Calculated melting point and lattice parameter a of crystals of space group I-42m

The table below lists the calculated melting point and lattice parameter a of 8 crystals of space group I-42m, obtained with PBEsol in VASP. Melting points come from a machine-learned potential, with a correction to PBEsol.

```
crystal     melting point (K)  a (Å)
Li2CdSnSe4              742.8   5.89
Cu2HgGeS4               962.8   5.46
Cu2HgSnSe4              709.5   5.83
Ag2HgSnSe4              600.3   6.01
CdCu2SnSe4              743.6   5.81
CdAg2SnSe4              657.3   5.99
CdCu2SiTe4              698.5   6.10
CdCu2SnS4               914.6   5.54
```

The melting point spans from 600.3 K for Ag2HgSnSe4 up to 962.8 K for Cu2HgGeS4. The lattice parameter a and the melting point tend to run counter to each other, with a larger lattice parameter a generally accompanied by a lower melting point.

Not every crystal follows this pattern. Compare Li2CdSnSe4 and Cu2HgSnSe4, whose lattice parameter a values are 5.89 Å and 5.83 Å, respectively. Although the lattice parameter a of Li2CdSnSe4 is larger, its melting point (742.8 K) is higher than that of Cu2HgSnSe4 (709.5 K). Of the crystals in the table, 5 contain selenium. Their mean melting point is 690.7 K, against 858.6 K for the others. As with any such study, the calculations do not show which of these crystals can be made, and some of them have only ever existed on paper.